Table of formation energy and minimum direct gap, calculated with LDA in GPAW 26.7.0, covering 10 crystals of three elements.

| crystal | formation energy (eV/atom) | minimum direct gap (eV) |
|---|---|---|
| SiSnC2 (P-6m2) | 1.102 | 0.7 |
| Al5CuSe8 (F-43m) | −0.799 | 0.8 |
| ZrSiC2 (P6_3mc) | 0.024 | 0.8 |
| MgZnSe2 (P6_3mc) | −0.933 | 1.6 |
| GaAgSe2 (I-42d) | −0.396 | 0.2 |
| Si3Ge3N8 (Pm) | −0.838 | 3.5 |
| Li6CdCl8 (Fm-3m) | −1.866 | 4.0 |
| ScTaO4 (P-4m2) | −3.476 | 2.9 |
| Si7SnC8 (P3m1) | −0.056 | 2.3 |
| NaMgP (P6_3mc) | −0.474 | 0.9 |

Range of minimum direct gap: from 0.2 eV for GaAgSe2 up to 4.0 eV for Li6CdCl8. There is a general tendency here for a higher formation energy to go with a smaller minimum direct gap. Against the trend, Si7SnC8 has a minimum direct gap of 2.3 eV, larger than the 0.8 eV of Al5CuSe8, even though its formation energy of −0.056 eV/atom is higher than the −0.799 eV/atom of Al5CuSe8. The 3 crystals that contain selenium have a mean minimum direct gap of 0.9 eV, the others one of 2.2 eV.